# The Debye temperature, elastic constant C44 and lattice parameter a of crystals with the antifluorite structure from calculation

For each of 6 crystals with the antifluorite structure, the table gives the Debye temperature, elastic constant C44 and lattice parameter a as calculated with PBE in CP2K.

```
crystal  elastic Debye temperature (K)  C44 (GPa)  a (Å)
Al2Au                           292.33      51.51  6.046
Mg2Si                           573.10      45.84  6.361
Al2Cu                           482.04      61.90  5.792
Ga2Au                           166.59      21.68  6.203
Co2P                            578.35      89.93  5.158
Al2Ru                           368.92      40.38  5.873
```

Crystals with a higher elastic constant C44 mostly have a smaller lattice parameter a. An exception to this is Al2Au. Its elastic constant C44 (51.51 GPa) is higher than that of Al2Ru (40.38 GPa), yet its lattice parameter a (6.046 Å) is larger than the 5.873 Å of Al2Ru. At the top of the elastic constant C44 range is Co2P with 89.93 GPa, and at the bottom is Ga2Au with 21.68 GPa.